The following table contains calculated values: the density, density of states near the Fermi level and mean nearest-neighbour distance of 13 crystals that contain oxygen, obtained with MS-PBEl in VASP. The column with the mean atomic mass requires no calculation, since it is determined by the formula alone.

| crystal | density (g/cm³) | DOS within 0.2 eV of the Fermi level (states/eV per atom) | mean atomic mass (u) | mean nearest-neighbour distance (Å) |
|---|---|---|---|---|
| LaAuO3 (cubic perovskite) | 8.9 | 0.15 | 76.8 | 2.24 |
| InWO4 (Cmmm) | 8.1 | 0.20 | 60.4 | 1.99 |
| Ba2WMoO6 (Fm-3m) | 7.9 | 0.17 | 65.0 | 2.18 |
| LaCuO3 (cubic perovskite) | 7.2 | 0.22 | 50.1 | 2.09 |
| LaAgO3 (cubic perovskite) | 7.2 | 0.17 | 59.0 | 2.21 |
| BaGa2SnO6 (P4/mmm) | 6.9 | 0.36 | 49.1 | 2.08 |
| CoNiO2 (R-3m) | 6.5 | 0.21 | 37.4 | 1.85 |
| AgPbBO4 (I-4) | 6.4 | 0.29 | 55.7 | 1.70 |
| BaAl2SnO6 (P4/mmm) | 6.2 | 0.18 | 40.6 | 2.02 |
| MoO2 (P4_2/mnm) | 6.1 | 0.20 | 42.6 | 2.01 |
| SrReTeO6 (P312) | 6.0 | 0.44 | 55.3 | 2.04 |
| NbO2 (P4_2/mnm) | 5.8 | 0.44 | 41.6 | 2.01 |
| BaSc2SnO6 (P4/mmm) | 5.2 | 0.71 | 44.2 | 2.21 |

BaSc2SnO6 shows the highest density of states near the Fermi level in the table (0.71 states/eV per atom), while the lowest belongs to LaAuO3 (0.15 states/eV per atom). On the whole, the crystals with the higher density of states near the Fermi level are those with the lower density. Compare LaCuO3 with BaAl2SnO6. The density of states near the Fermi level is higher for LaCuO3 (0.22 states/eV per atom, against 0.18 states/eV per atom), while the density of LaCuO3 is higher (7.2 g/cm³, against 6.2 g/cm³). Consider the series LaCuO3 0.22 states/eV per atom, LaAgO3 0.17 states/eV per atom, LaAuO3 0.15 states/eV per atom. Only one element differs from step to step, each time the next one down its group, and the density of states near the Fermi level becomes smaller at each step. Some of these crystals exist only on paper, and calculations of this kind do not show whether all of them can be made.